The table summarizes HSE06@PBE results from GPAW 26.7.0 for the minimum direct gaps of 12 crystals of space group Cm. The crystal structures had been relaxed beforehand with PBE. The mean atomic mass is not a calculated result but follows directly from the chemical formula.

| crystal | mean atomic mass (u) | minimum direct gap (eV) |
|---|---|---|
| Si3Ge13 | 64.28 | 0.70 |
| Sn4Se5S3 | 80.49 | 1.05 |
| Cd3HgS4 | 83.26 | 1.49 |
| MgCdTe2 | 97.98 | 2.07 |
| AlGaCd3SnO8 | 48.62 | 2.13 |
| Ga5InN6 | 45.62 | 2.21 |
| HfSi4C5 | 35.09 | 2.27 |
| Rb6AlTlO6 | 60.01 | 2.82 |
| Al5InN6 | 27.81 | 3.60 |
| YAlGaN3 | 37.94 | 3.84 |
| HfGeSn2O8 | 51.38 | 3.84 |
| CaMgC4 | 18.74 | 4.24 |

Broadly, crystals with a larger minimum direct gap tend to have a lower mean atomic mass. HfGeSn2O8 does not fit this tendency: its minimum direct gap is larger than that of HfSi4C5 (3.84 eV against 2.27 eV), yet its mean atomic mass is higher (51.38 u against 35.09 u). A similar case is MgCdTe2 compared with Si3Ge13. Although the minimum direct gap of MgCdTe2 is larger (2.07 eV versus 0.70 eV), its mean atomic mass is higher, at 97.98 u compared with 64.28 u. At one end of the range sits CaMgC4, with a minimum direct gap of 4.24 eV. At the other end is Si3Ge13, with 0.70 eV.